Crystals of four elements: minimum direct gap and formation energy

None of the values below were measured. The minimum direct gap and formation energy of these 10 crystals of four elements were calculated with r2SCAN in VASP.

```
crystal     structure  minimum direct gap (eV)  formation energy (eV/atom)
K2SnPbCl6      P4/mmm                    1.491                      −1.562
CaZrNi2Sb2        R3m                    0.870                      −0.812
AlGaSbP          P3m1                    0.665                      −0.298
CsCuMoS4        F-43m                    1.698                      −0.714
Y2TiSiO7           Cm                    4.942                      −3.597
Cd4Hg2Se5S       P3m1                    0.262                      −0.571
Ga6Sb2AsP3         C2                    0.752                      −0.352
MgZrTlIr        F-43m                    1.268                      −0.335
LiMoBiO6         Imma                    1.939                      −1.555
SrTi2SnO6       Fm-3m                    1.829                      −2.948
```

By and large, the larger the minimum direct gap, the lower the formation energy. MgZrTlIr and Cd4Hg2Se5S go against this tendency. MgZrTlIr has the larger minimum direct gap (1.268 eV against 0.262 eV), yet its formation energy is higher than that of Cd4Hg2Se5S: −0.335 eV/atom compared with −0.571 eV/atom. Split the table in two. The 3 crystals that contain oxygen average −2.700 eV/atom in formation energy, the remainder −0.663 eV/atom.